**Crystals of space group R3m that contain iridium: formation energy and volume per atom**

Below you'll find the formation energy and volume per atom of 12 crystals of space group R3m that contain iridium. Everything was calculated in UPET at the PET-OMat-S level.

```
crystal,formation energy (eV/atom),volume per atom (Å³)
Li3Ti2Ir3B,-0.3720,12.9
AlCu2Ir,-0.2431,13.1
Li3Nb2Ir3B,-0.1747,13.2
Co2NiIrSi8,-0.4311,13.6
Li3Hf2Ir3B,-0.4601,13.9
Li3Zr2Ir3B,-0.4332,14.2
V2Ir9W,-0.4632,14.3
TiTaNb2Ir8,-0.2835,16.3
Sc3HfIr8,-0.7300,16.9
La2CeIr9,-0.5578,18.5
ZnIrP2,-0.1502,19.3
BaNiIr2,-0.1273,23.0
```

The range of volume per atom runs from 12.9 Å³ for Li3Ti2Ir3B up to 23.0 Å³ for BaNiIr2. There's no obvious trend connecting volume per atom with formation energy in these data.